**Results for point defects in crystals that contain indium: maximum shift of a host atom, defect formation energy, outward shift of the neighbours and maximum gap near the Fermi level**

For 10 point defects in crystals that contain indium, the maximum shift of a host atom, defect formation energy, outward shift of the neighbours and maximum gap near the Fermi level come from calculations with PBEsol in VASP 6.6.1. The table collects them.

```
crystal     crystal structure                                               defect  max. shift of a host atom (Å)  defect formation energy (eV)  mean outward shift of neighbours (Å)  max. gap near the Fermi level (eV)
Al6InAs2P5               Imm2           Al vacancy (site 2 of 6), cell of 27 atoms                          0.186                         4.912                                 -0.12                                 1.0
Ga3InO6                    Cm            O vacancy (site 6 of 6), cell of 29 atoms                          0.346                         4.433                                 -0.10                                 1.9
YScInN3                  P3m1                  In-on-Sc antisite, cell of 24 atoms                          0.068                         4.408                                  0.05                                 1.4
AlGa6InN8               P-42m  N vacancy (next to 1 Al and 3 Ga), cell of 31 atoms                          0.044                         4.098                                 -0.03                                 1.7
Al3Ga2InP6                 Cm           Al vacancy (site 3 of 3), cell of 35 atoms                          2.184                         3.669                                 -0.65                                 0.5
AlGaIn2N4                P3m1                  In-on-Ga antisite, cell of 32 atoms                          0.178                         1.116                                  0.14                                 0.6
Al3InP4                 P-43m                  In-on-Al antisite, cell of 32 atoms                          0.140                         0.787                                  0.14                                 1.5
AlGaIn2O6                  R3    Ga-on-In antisite (site 1 of 2), cell of 40 atoms                          0.163                        -0.493                                 -0.11                                 2.1
MgAlInO4                  R3m                  Al-on-In antisite, cell of 28 atoms                          0.185                        -2.845                                 -0.18                                 2.5
InAlN2                    R3m                  Al-on-In antisite, cell of 28 atoms                          0.224                        -3.253                                 -0.20                                 1.1
```

The maximum shift of a host atom and the outward shift of the neighbours tend to move in opposite directions. A larger maximum shift of a host atom usually comes with a smaller outward shift of the neighbours. Compare the O vacancy in Ga3InO6 with the Al-on-In antisite in MgAlInO4. The maximum shift of a host atom is 0.346 Å for the O vacancy in Ga3InO6 and 0.185 Å for the Al-on-In antisite in MgAlInO4. The outward shift of the neighbours is -0.10 Å for the O vacancy in Ga3InO6 and -0.18 Å for the Al-on-In antisite in MgAlInO4, so it is larger for the crystal with the larger maximum shift of a host atom. The Al vacancy in Al3Ga2InP6 has the largest maximum shift of a host atom in the table, 2.184 Å. The N vacancy in AlGa6InN8 has the smallest, 0.044 Å.

The defects carry no charge. Their energies refer to the pure elements as the source and sink of atoms.